## Comparing crystals that contain rhodium by density of states near the Fermi level and Fermi velocity

Below you will find 9 crystals that contain rhodium. Their density of states near the Fermi level and Fermi velocity were calculated with WC, and Elk was the program used. For the geometry, the structures were taken as relaxed earlier with PBEsol. Keep in mind that the mean atomic mass needs no calculation of this kind, since the formula already fixes it.

```
crystal      structure  DOS within 0.2 eV of the Fermi level (states/eV per atom)  mean atomic mass (u)  mean Fermi velocity (×10⁵ m/s)
TiAlCoRh          P4mm                                                      0.631                    59                             2.7
HfAlCoRh          P4mm                                                      0.528                    92                             3.6
TiRh3       Cu3Au type                                                      0.868                    89                             4.2
TaAlCoRh          P4mm                                                      0.634                    92                             4.3
ZrRh3       Cu3Au type                                                      0.883                   100                             4.4
AlCuRh    half-Heusler                                                      0.452                    64                             5.7
Al3Rh       Cu3Au type                                                      0.310                    46                             6.3
RhPb              R-3m                                                      0.515                   155                             6.4
LiRh2Sn        Heusler                                                      0.304                    83                             7.3
```

As a general pattern, the Fermi velocity tends to be lower where the density of states near the Fermi level is higher. Some crystals may not follow it. Not every pair follows it. Compare ZrRh3 and TiAlCoRh: the density of states near the Fermi level of ZrRh3 is 0.883 states/eV per atom, that of TiAlCoRh is 0.631 states/eV per atom, but for the Fermi velocity we find 4.4 ×10⁵ m/s for ZrRh3 and 2.7 ×10⁵ m/s for TiAlCoRh, so the Fermi velocity of ZrRh3 is higher. Another counterexample comes from TaAlCoRh and HfAlCoRh. If you look at the density of states near the Fermi level, TaAlCoRh has the higher value (0.634 states/eV per atom against 0.528 states/eV per atom). Now look at the Fermi velocity. Here TaAlCoRh has 4.3 ×10⁵ m/s and HfAlCoRh has 3.6 ×10⁵ m/s, so the Fermi velocity of TaAlCoRh is higher than that of HfAlCoRh. Among these crystals, ZrRh3 has the highest density of states near the Fermi level (0.883 states/eV per atom). The lowest value, 0.304 states/eV per atom, is found for LiRh2Sn.